Defect formation energy, outward shift of the neighbours, gap between filled and empty levels and maximum shift of a host atom for a set of point defects in crystals that contain carbon

Here are 6 point defects in crystals that contain carbon with their defect formation energy, outward shift of the neighbours, gap between filled and empty levels and maximum shift of a host atom, all calculated with PBE in the unnamed code.

```
crystal	crystal structure	defect	defect formation energy (eV)	mean outward shift of neighbours (Å)	gap between filled and empty levels (eV)	max. shift of a host atom (Å)
ZrSnC2	P3m1	Zr vacancy (site 3 of 4), cell of 47 atoms	8.024	0.39	0.00	0.8
Si4SnC5	I-4m2	Si-on-C antisite (site 3 of 3), cell of 50 atoms	2.866	0.26	0.58	0.3
C	diamond	C vacancy, cell of 53 atoms	6.066	0.13	0.00	0.1
TaNbC	C2/m	C vacancy, +1.5% biaxial strain in the (11-20) plane, cell of 23 atoms	3.088	0.03	0.00	0.1
Si5GeC4	I-4	Ge-on-Si antisite (4-fold site), cell of 40 atoms	1.063	0.08	0.92	0.1
SiC	R3m	C vacancy (site 2 of 5), cell of 39 atoms	4.111	0.04	0.27	0.1
```

The defect formation energy is highest for the Zr vacancy in ZrSnC2, at 8.024 eV, and lowest for the Ge-on-Si antisite in Si5GeC4, at 1.063 eV. I see a tendency for the gap between filled and empty levels to be smaller in crystals whose defect formation energy is higher. Against this tendency, the C vacancy in SiC has a higher defect formation energy than the C vacancy in TaNbC (4.111 eV against 3.088 eV) and yet a larger gap between filled and empty levels (0.27 eV against 0.00 eV). The mean defect formation energy is 2.680 eV among the crystals that contain silicon (there are 3) and 5.726 eV among the others.